This table collects the mean nearest-neighbour distance, band gap and density of states near the Fermi level of 13 crystals of space group P-3m1 that contain sulfur. The values come from r2SCAN calculations carried out in the unnamed code. Mean atomic masses are taken from the formulas, not from the calculations.

| crystal | mean nearest-neighbour distance (Å) | band gap (eV) | mean atomic mass (u) | DOS within 0.2 eV of the Fermi level (states/eV per atom) |
|---|---|---|---|---|
| Lu3Sb2S | 2.895 | 0.0 | 133 | 0.2 |
| La3Sb2S | 3.143 | 0.0 | 115 | 0.4 |
| Y3Sb2S | 2.968 | 0.0 | 90 | 0.3 |
| Cd3TeS2 | 2.797 | 0.0 | 88 | 0.1 |
| Zn2PbSe2S | 2.705 | 0.0 | 88 | 0.0 |
| Sc3Sb2S | 2.801 | 0.0 | 68 | 0.3 |
| Zn3SeS2 | 2.560 | 0.0 | 57 | 0.1 |
| TiAgS2 | 2.545 | 0.0 | 55 | 0.6 |
| VCuS2 | 2.468 | 0.0 | 45 | 0.7 |
| TiCuS2 | 2.477 | 0.0 | 44 | 0.6 |
| KTiS2 | 2.653 | 0.0 | 38 | 0.7 |
| LiVS2 | 2.484 | 0.0 | 31 | 0.3 |
| LiTiS2 | 2.493 | 0.0 | 30 | 0.5 |

The largest mean nearest-neighbour distance in the table belongs to La3Sb2S (3.143 Å), the smallest to VCuS2 (2.468 Å). A higher mean atomic mass generally goes with a larger mean nearest-neighbour distance. An exception is VCuS2. With a higher mean atomic mass than LiTiS2 (45 u and 30 u), it has the smaller mean nearest-neighbour distance (2.468 Å and 2.493 Å). The mean nearest-neighbour distance increases at every step along Sc3Sb2S 2.801 Å, Y3Sb2S 2.968 Å, La3Sb2S 3.143 Å, where a single element is replaced by the one below it in the same group.